This entry covers 9 crystals with the rutile structure. Their lattice parameter c, mean nearest-neighbour distance and density were calculated with SevenNet-l3i5, using SevenNet.

| crystal | c (Å) | mean nearest-neighbour distance (Å) | density (g/cm³) |
|---|---|---|---|
| CaCl2 | 4.174 | 2.76 | 2.100 |
| PdF2 | 3.371 | 2.11 | 5.630 |
| VF2 | 3.307 | 2.11 | 3.717 |
| RuO2 | 3.139 | 1.96 | 6.819 |
| Ti2N | 3.036 | 2.08 | 4.880 |
| MgH2 | 3.002 | 1.94 | 1.427 |
| CaBr2 | 4.409 | 2.92 | 3.201 |
| CaF2 | 3.591 | 2.27 | 2.637 |
| ThO2 | 3.739 | 2.34 | 8.325 |

The lattice parameter c ranges from 3.002 Å for MgH2 to 4.409 Å for CaBr2. Where the mean nearest-neighbour distance is larger, the lattice parameter c is mostly larger too. Ti2N has a larger mean nearest-neighbour distance than RuO2, at 2.08 Å against 1.96 Å. Yet its lattice parameter c is smaller, at 3.036 Å against 3.139 Å.